The table below gives the density and mean nearest-neighbour distance of 13 crystals that contain iron, calculated with PBE in VASP 6.6.1. The mean atomic mass follows from the formula alone and was not calculated.

```
crystal     structure  density (g/cm³)  mean nearest-neighbour distance (Å)  mean atomic mass (u)
HfFe2Si2         Pbcm             8.78                                2.389                  69.3
FeCo2           P-6m2             8.63                                2.481                  57.9
Mn2Fe3           C2/m             8.24                                2.409                  55.5
ScFe5Sn2C2     I4/mmm             7.50                                2.156                  58.6
CeFeSi         P4/nmm             6.81                                2.527                  74.7
FeSi            P2_13             6.34                                2.277                  42.0
Ba2LaFeO6       Fm-3m             6.19                                2.157                  56.5
CaFe2As2       I4/mmm             6.05                                2.480                  60.3
Fe3TeO6            R3             5.72                                2.008                  39.1
MnFeO2       I4_1/amd             5.70                                2.160                  35.7
FeNiGe2O6         R-3             5.24                                1.928                  35.6
Be5Al4Fe2        C2/m             3.53                                2.306                  24.1
LiFePO4           I-4             3.02                                1.688                  22.5
```

At 2.527 Å, the mean nearest-neighbour distance of CeFeSi is the largest in the table. That of LiFePO4, at 1.688 Å, is the smallest. The mean atomic mass and the mean nearest-neighbour distance tend to rise together: crystals with a higher mean atomic mass mostly show a larger mean nearest-neighbour distance. An exception can be seen in ScFe5Sn2C2, whose mean atomic mass (58.6 u) is higher than that of Be5Al4Fe2 (24.1 u), while its mean nearest-neighbour distance (2.156 Å) is smaller than that of Be5Al4Fe2 (2.306 Å).